## Crystals of space group R3m that contain carbon compared by lattice parameter c and band gap

This entry collects the lattice parameter c and band gap of 6 crystals of space group R3m that contain carbon. All values come from optB86b-vdW calculations run in VASP.

| crystal | c (Å) | band gap (eV) |
|---|---|---|
| NaCSN | 16.71 | 3.609 |
| NaCNO | 15.20 | 4.454 |
| NaSeCN | 17.11 | 2.946 |
| GePb2C | 21.31 | 0.000 |
| Al2CS | 18.09 | 0.885 |
| Si2GeC | 18.18 | 0.000 |

The 3 crystals that contain sodium have a mean band gap of 3.670 eV, while the remaining ones average 0.295 eV. Sorting the table by band gap shows the lattice parameter c changing in the opposite direction in most cases, if not in all.